## Calculated gap between filled and empty levels and defect formation energy for tellurium interstitials in crystals that contain sulfur

For 8 tellurium interstitials in crystals that contain sulfur, gap between filled and empty levels and defect formation energy were calculated with PBE+D3(BJ), using VASP 6.6.1. The results are collected below.

| crystal | crystal structure | defect | gap between filled and empty levels (eV) | defect formation energy (eV) |
|---|---|---|---|---|
| Mo2TeSe2S | P3m1 | Te interstitial, cell of 25 atoms | 0.00 | 3.6 |
| W2TeS3 | P3m1 | Te interstitial, cell of 25 atoms | 0.00 | 4.9 |
| In8TeSe6S | Cm | Te interstitial, cell of 33 atoms | 0.14 | 1.3 |
| Sb6Te8S | C2/m | Te interstitial, cell of 31 atoms | 0.00 | 2.2 |
| Hf4TeSe6S | Pm | Te interstitial, cell of 25 atoms | 0.00 | 2.6 |
| Sb2TeSeS | R3m | Te interstitial, cell of 36 atoms | 0.16 | 2.0 |
| BiSb3Te3S3 | Cm | Te interstitial, cell of 31 atoms | 0.19 | 1.2 |
| BiSbTe2S | R3m | Te interstitial, cell of 36 atoms | 0.15 | 2.3 |

Splitting the table by whether the crystals contain antimony gives a mean gap between filled and empty levels of 0.12 eV for those 4 and 0.04 eV for the others. For most crystals, the higher the defect formation energy, the smaller the gap between filled and empty levels. Compare the Te interstitial in Sb2TeSeS and the Te interstitial in In8TeSe6S. With 2.0 eV, the defect formation energy of the Te interstitial in Sb2TeSeS is higher than the 1.3 eV of the Te interstitial in In8TeSe6S, yet its gap between filled and empty levels, 0.16 eV, is larger than 0.14 eV.